# Band gap, ionisation energy, energy above the bulk and electron affinity of single layers

Listed below are 8 single layers together with their band gap, ionisation energy, energy above the bulk and electron affinity, each obtained from a PBE+D3(BJ) calculation in VASP.

| crystal | band gap (eV) | ionisation energy (eV) | energy above the bulk (J/m²) | electron affinity (eV) |
|---|---|---|---|---|
| SnPb3I8 | 2.225 | 6.0 | 0.19 | 3.76 |
| AlClO | 5.906 | 7.8 | 0.23 | 1.94 |
| SnP2S6 | 1.362 | 6.2 | 0.29 | 4.83 |
| Ta2GaBiSe8 | 0.432 | 5.6 | 0.41 | 5.18 |
| Cr2SiGeTe6 | 0.288 | 4.8 | 0.43 | 4.54 |
| Hf2TiSe6 | 0.000 | 5.2 | 0.46 | 5.20 |
| CaH2O2 | 3.684 | 4.9 | 0.49 | 1.20 |
| MgZnH4O4 | 2.458 | 3.9 | 0.58 | 1.40 |

Taken as a whole, the table suggests that a lower ionisation energy usually accompanies a higher energy above the bulk. One departure from the trend involves AlClO and SnPb3I8. The energy above the bulk is 0.23 J/m² for AlClO and 0.19 J/m² for SnPb3I8, whereas the ionisation energy is 7.8 eV and 6.0 eV respectively, so the ionisation energy of AlClO is higher despite its higher energy above the bulk.